### Sheets that contain antimony: ionisation energy and minimum direct gap

Here 7 sheets that contain antimony appear with their ionisation energy and minimum direct gap, each computed with PBE+D3 using PySCF. We take the crystal structures from an earlier relaxation with PBE+D3(BJ).

| crystal | form | ionisation energy (eV) | minimum direct gap (eV) |
|---|---|---|---|
| Sb2S3 | single layer | 6.019 | 1.1 |
| BiSbTeSe2 | turned 180°, Se over Se | 5.406 | 0.9 |
| Sb4Se3S3 | 2 layers | 5.133 | 1.0 |
| BiSbTe3 | 2 layers | 4.861 | 0.5 |
| Sb4Te3Se3 | single layer | 4.798 | 0.9 |
| Sb2Te2Se | 2 layers | 4.776 | 0.5 |
| Sb2Te3 | 3 layers | 3.719 | 0.2 |

- The ionisation energy peaks at 6.019 eV for Sb2S3 and bottoms out at 3.719 eV for Sb2Te3.
- Crystals with a larger minimum direct gap mostly have a higher ionisation energy as well.
- Sb4Se3S3 breaks the pattern relative to BiSbTeSe2. Its minimum direct gap is larger (1.0 eV against 0.9 eV), and still its ionisation energy is lower (5.133 eV against 5.406 eV).